# Crystals that contain oxygen: band gap and net spin moment per atom

For 8 crystals that contain oxygen we calculated the band gap and net spin moment per atom with PBE0 in the unnamed code. The values are set out in the following table. Structural relaxation was carried out separately, with PBE, prior to these calculations. The mean atomic mass is not a calculated result: it follows directly from the chemical formula.

```
crystal,mean atomic mass (u),band gap (eV),net moment per atom (μB)
Gd2O3 (Ia-3),72,5.674,2.80
YCrO3 (Pnma),38,4.844,0.60
LaCrO3 (Pnma),48,4.395,0.60
FeHO2 (Pnma),22,4.178,0.00
Li2CuWMoO8 (P1),37,4.088,0.08
Sr2NiTeO6 (I4/m),46,3.979,0.20
Li2CuMo2O8 (P-1),31,3.977,0.08
MnO (R-3m),35,3.623,0.00
```

There is a general tendency for the net spin moment per atom to be larger where the mean atomic mass is higher. This does not hold for every pair. Sr2NiTeO6 has the higher mean atomic mass (46 u against 38 u for YCrO3), yet its net spin moment per atom is smaller: 0.20 μB against 0.60 μB.